### Net spin moments per atom of crystals of four elements from calculation

Using the unnamed code with r2SCAN, we calculated the net spin moments per atom of 12 crystals of four elements, and the results are collected in the table. Before the calculations, each structure was relaxed with PBE. Mean atomic mass is not a calculated result but follows from the chemical formula.

\begin{tabular}{lrrr}
\hline
crystal & structure & mean atomic mass (u) & net moment per atom (μB) \\
\hline
Ca4Mn2In2O11 & P4/mmm & 35.57 & 0.32 \\
KLaCr2O6 & P4/mmm & 37.80 & 0.40 \\
ZnCuSn2O6 & R3 & 46.23 & 0.10 \\
MgCd2CuO4 & P3m1 & 47.08 & 0.12 \\
MnFeCoNi2 & Pm & 57.42 & 1.93 \\
MnFeCoNi5 & P4/mmm & 57.90 & 1.50 \\
Ba3LaRu2O9 & P6\_3/mmc & 59.80 & 0.33 \\
TiRuPb2O6 & Pmm2 & 65.93 & 0.20 \\
Fe6Co6NiPt & P4mm & 67.32 & 2.15 \\
CaCoPdAs2 & I-4m2 & 71.05 & 0.00 \\
CoAgPdPt & Pmmm & 117.08 & 0.69 \\
NbCo3Ir3Mo & Pm & 117.79 & 0.37 \\
\hline
\end{tabular}

At 2.15 μB, the net spin moment per atom of Fe6Co6NiPt is the largest listed. CaCoPdAs2 sits at the other end with 0.00 μB. Comparing mean atomic mass with net spin moment per atom across the entries reveals no clear pattern. Averaged over the 3 crystals that contain iron, the net spin moment per atom is 1.86 μB. For the rest, it is 0.28 μB.